The table below lists the gap between filled and empty levels and defect formation energy of 6 point defects in crystals that contain nitrogen, as calculated with PBE in Quantum ESPRESSO 7.5.

```
crystal	crystal structure	defect	gap between filled and empty levels (eV)	defect formation energy (eV)
Al4PN3	Pm	N-on-P antisite, +1.5% biaxial strain in the (001) plane, cell of 32 atoms	1.24	-2.45
B4P3N	Pmm2	B interstitial, cell of 33 atoms	0.00	1.10
Y2ScAlN4	P2/m	Al-on-Y antisite (site 1 of 2), cell of 32 atoms	0.59	1.64
ScAlGaN3	P3m1	Ga-on-Al antisite, cell of 24 atoms	1.35	2.29
Si3GeSn2N8	C2	Ge-on-Si antisite (site 1 of 2), cell of 28 atoms	1.64	2.37
Si5GeN8	I-4	N vacancy (next to 3 Si), cell of 27 atoms	0.12	4.96
```

A comparison of gap between filled and empty levels and defect formation energy across the table reveals no clear trend. The values of defect formation energy are bounded by those of the N vacancy in Si5GeN8 and the N-on-P antisite in Al4PN3, at 4.96 eV and −2.45 eV respectively.

The defects are neutral, and their energies refer to atoms exchanged with the pure elements.